## Table of band gap and effective hole mass for a set of crystals that contain lithium

This report covers 9 crystals that contain lithium. Their band gap and effective hole mass were obtained from mBJ calculations carried out in VASP and are given in the following table. Prior to these calculations, the crystal structures had been relaxed with PBE.

| crystal | structure | band gap (eV) | hole mass (mₑ) |
|---|---|---|---|
| Li2AlGaGe2 | R3m | 0.491 | 0.10 |
| LiCuHgI4 | P222 | 0.972 | 1.80 |
| Li2HfWS6 | R3 | 1.007 | 1.18 |
| LiZnP | half-Heusler | 2.035 | 0.31 |
| CsLiAu2S2 | C2/m | 3.125 | 1.48 |
| LiInO2 | Cmmm | 3.210 | 2.09 |
| Li2GaInO4 | C222_1 | 4.278 | 2.07 |
| CsLi3S2 | P-3m1 | 4.395 | 3.44 |
| LiGaO2 | Pna2_1 | 5.277 | 1.67 |

The values of band gap are bounded by those of LiGaO2 and Li2AlGaGe2, at 5.277 eV and 0.491 eV respectively. Crystals with a larger effective hole mass tend to have a larger band gap as well, although the relation is not strict. The comparison of LiInO2 with LiGaO2 runs against this tendency. Although the effective hole mass of LiInO2 is larger, at 2.09 mₑ compared with 1.67 mₑ, its band gap of 3.210 eV is smaller than the 5.277 eV of LiGaO2. Likewise, LiCuHgI4 has a larger effective hole mass than LiZnP (1.80 mₑ and 0.31 mₑ, respectively), while the band gap of LiCuHgI4, 0.972 eV, is smaller than the value of 2.035 eV found for LiZnP. Averaged over the 3 crystals that contain oxygen, the band gap is 4.255 eV. For the remaining crystals the mean is 2.004 eV. Calculations of this type do not indicate whether each of these crystals can be synthesised. Some are known only on paper.